Calculated net spin moment per atom and maximum atomic orbital moment of crystals of space group C2/m

The table below lists the net spin moment per atom and maximum atomic orbital moment of 7 crystals of space group C2/m, calculated with PBEsol+SOC in VASP 6.6.1. The geometries come from an earlier relaxation with r2SCAN.

| crystal | net moment per atom (μB) | max. orbital moment of an atom (μB) |
|---|---|---|
| NbCo4Mo | 0.49 | 0.06 |
| Co8BC3 | 0.18 | 0.02 |
| Sr4MnCuO6 | 0.33 | 0.01 |
| RbCr5S8 | 1.07 | 0.02 |
| AlNi2Cu3O6 | 0.17 | 0.06 |
| Mg4NiO5 | 0.20 | 0.13 |
| TaCo5 | 0.86 | 0.07 |

At 0.13 μB, Mg4NiO5 has the largest maximum atomic orbital moment in the table, and Sr4MnCuO6, at 0.01 μB, has the smallest. Knowing the net spin moment per atom of a crystal in this table gives little indication of its maximum atomic orbital moment.